We used UPET with PET-MAD-S 1.6 to calculate the bulk modulus, maximum zone-centre phonon frequency without LO shift and density of 9 crystals that contain nitrogen. The table shows the values.

```
crystal     structure  bulk modulus (GPa)  max. phonon at Γ, no LO shift (cm⁻¹)  density (g/cm³)
Al3PN2           P3m1              145.37                                750.43            2.940
Al2GaPN2           Cm              151.98                                680.96            3.785
ZrTiN          Pmn2_1              181.82                                573.82            5.968
TiNbN2           C2/m              268.53                                606.01            6.905
TiMoN2          P-3m1              281.72                                553.10            7.207
ZrHfTi2N4        R-3m              229.34                                555.30            8.151
NbMo2N3         P-6m2              295.69                                549.93            8.795
Zr2HfCN2         Immm              205.10                                555.65            9.029
Zr2HfTa2N5       R-3m              240.64                                542.81           11.511
```

The highest bulk modulus in the table is that of NbMo2N3, 295.69 GPa. The lowest is that of Al3PN2, 145.37 GPa. In general, a higher bulk modulus goes with a lower maximum zone-centre phonon frequency without LO shift, with some exceptions. The tendency does not hold for TiNbN2 and ZrHfTi2N4. Although the bulk modulus of TiNbN2 is higher (268.53 GPa against 229.34 GPa), its maximum zone-centre phonon frequency without LO shift is higher (606.01 cm⁻¹ against 555.30 cm⁻¹). TiMoN2 and Zr2HfTa2N5 are also an exception. TiMoN2 has the higher bulk modulus (281.72 GPa against 240.64 GPa), yet its maximum zone-centre phonon frequency without LO shift is higher (553.10 cm⁻¹ against 542.81 cm⁻¹).